Results for single layers: ionisation energy and electron affinity

Calculations with PW91 in SIESTA 5.4.2 gave the ionisation energy and electron affinity listed here for 6 single layers. The structures had been relaxed beforehand with PBEsol.

| crystal | ionisation energy (eV) | electron affinity (eV) |
|---|---|---|
| WMoS4 | 5.573 | 5.534 |
| ZrSe2 | 5.566 | 5.140 |
| WMoSe4 | 5.027 | 4.993 |
| HfPtS4 | 6.150 | 4.882 |
| Hf2Pt2Se3S5 | 5.769 | 4.827 |
| HfPtSe4 | 5.332 | 4.638 |

We saw no clear link between the ionisation energy and the electron affinity of these crystals. The lowest ionisation energy in the table belonged to WMoSe4 (5.027 eV), the highest to HfPtS4 (6.150 eV).